Calculation of mean nearest-neighbour distance and surface energy for films that contain cobalt

Listed below are the mean nearest-neighbour distance and surface energy of 8 films that contain cobalt. All values were calculated at the MEAM level, with LAMMPS used throughout.

| crystal | crystal structure | film | mean nearest-neighbour distance (Å) | surface energy (J/m²) |
|---|---|---|---|---|
| Fe2CoNi3(100) | C2 | 8.1 Å | 2.474 | 1.891 |
| Fe4Co(001) | I4/mmm | 7.1 Å | 2.468 | 2.523 |
| Co2Cu(100) | I4/mmm | 5.1 Å | 2.448 | 2.039 |
| CoCu3(11-20) | R-3m | 5.0 Å | 2.436 | 1.530 |
| Fe5Co2(110) | C2/m | 11.5 Å | 2.416 | 2.420 |
| MnCo3(110) | P4/mmm | 5.9 Å | 2.387 | 1.888 |
| Al4Co3(001) | C2/m | 13.5 Å | 2.368 | 1.495 |
| AlCoNi(110) | half-Heusler | 5.8 Å | 2.329 | 1.205 |

The surface energy and the mean nearest-neighbour distance are found to rise together in most cases. Fe5Co2(110) goes against this: its surface energy is higher than that of Fe2CoNi3(100) (2.420 J/m² against 1.891 J/m²), yet its mean nearest-neighbour distance is smaller (2.416 Å against 2.474 Å). The surface energy ranges from 1.205 J/m² for AlCoNi(110) to 2.523 J/m² for Fe4Co(001).